# Table of work function and density of states near the Fermi level for films with (11-20) faces that contain molybdenum

The table below lists the work function and density of states near the Fermi level of 10 films with (11-20) faces that contain molybdenum. All values were calculated with PBE in SIESTA 5.4.2. All structures were first relaxed with PBEsol. Only then were the listed properties calculated, with a different method.

```
crystal           crystal structure                    film  work function (eV)  DOS within 0.2 eV of the Fermi level (states/eV per atom)
TiMoN2(11-20)                 P-6m2                   7.1 Å               3.623                                                        0.6
W2MoN3(11-20)                 P-6m2                   4.3 Å               4.047                                                        0.6
TaMoCN(11-20)                 P-6m2                   7.2 Å               3.415                                                        0.4
MoP(11-20)                  WC type                   6.4 Å               4.436                                                        0.8
NbMoN2(11-20)                 P-6m2                   8.8 Å               3.813                                                        0.4
ZrMoP2(11-20)                 P-6m2                   8.2 Å               3.663                                                        0.6
Zr3W2MoC6(11-20)                  –  9 Å, Mo at the surface               3.268                                                        0.6
OsMo(11-20)                 WC type                   9.6 Å               3.908                                                        0.8
TiMoC(11-20)                   P3m1                   7.5 Å               3.031                                                        0.8
MoC(11-20)                  WC type                   5.8 Å               3.902                                                        0.6
```

The largest work function in the table belongs to MoP(11-20) (4.436 eV). The smallest work function belongs to TiMoC(11-20) (3.031 eV). No clear connection between the density of states near the Fermi level and the work function can be seen in these data.